Exercise: comparing minimum direct gap and mean nearest-neighbour distance across crystals of space group P6_3/mmc that contain oxygen

The table below lists the minimum direct gap and mean nearest-neighbour distance of 17 crystals of space group P6_3/mmc that contain oxygen, all calculated with PBEsol in Quantum ESPRESSO.

| crystal | minimum direct gap (eV) | mean nearest-neighbour distance (Å) |
|---|---|---|
| Cs3CuO | 1.59 | 2.99 |
| BaO | 2.16 | 2.61 |
| SrO | 2.62 | 2.45 |
| CsInO2 | 2.20 | 2.42 |
| BaPbO3 | 1.12 | 2.35 |
| CsO | 2.26 | 2.28 |
| RbO | 2.27 | 2.20 |
| Ba3CaNb2O9 | 3.22 | 2.15 |
| NaInO2 | 0.89 | 2.14 |
| KO | 2.28 | 2.12 |
| ScInO3 | 2.35 | 2.08 |
| RhAgO2 | 0.65 | 2.05 |
| Zn4AlInO7 | 1.25 | 1.95 |
| Zn2AlInO5 | 1.59 | 1.95 |
| Zn2Ga2O5 | 1.14 | 1.95 |
| LiInO2 | 1.92 | 1.88 |
| BaCO3 | 4.28 | 1.58 |

In this table, the minimum direct gap and the mean nearest-neighbour distance show no clear relation. Looking down the minimum direct gap column, the largest value belongs to BaCO3 (4.28 eV) and the smallest to RhAgO2 (0.65 eV).